Calculated with PBE+D2 in Quantum ESPRESSO 7.5: band gap and density of 9 crystals that contain indium.

\begin{tabular}{lrrr}
\hline
crystal & structure & band gap (eV) & density (g/cm³) \\
\hline
Sr2VInO6 & Fm-3m & 1.7 & 5.707 \\
AlIn3N4 & P-43m & 0.5 & 6.231 \\
ScAl2InN4 & I-4m2 & 2.0 & 5.386 \\
GaIn2Sb2As & Imm2 & 0.0 & 5.749 \\
InNiPd2 & F-43m & 0.0 & 10.493 \\
InAlN2 & P-4m2 & 1.1 & 5.432 \\
InN & zinc blende & 0.0 & 6.879 \\
Al3InN4 & P-43m & 2.5 & 4.453 \\
InAlN2 & R3m & 0.8 & 5.380 \\
\hline
\end{tabular}

InNiPd2 has the highest density in the table, 10.493 g/cm³. Al3InN4 has the lowest, 4.453 g/cm³. As a rule, where the band gap is larger, the density is lower.

Against the trend, Sr2VInO6 has a larger band gap than InAlN2 (R3m), 1.7 eV against 0.8 eV, and a density that is higher, 5.707 g/cm³ against 5.380 g/cm³. Mean density: 5.376 g/cm³ for the 5 crystals that contain aluminium, 7.207 g/cm³ for the others.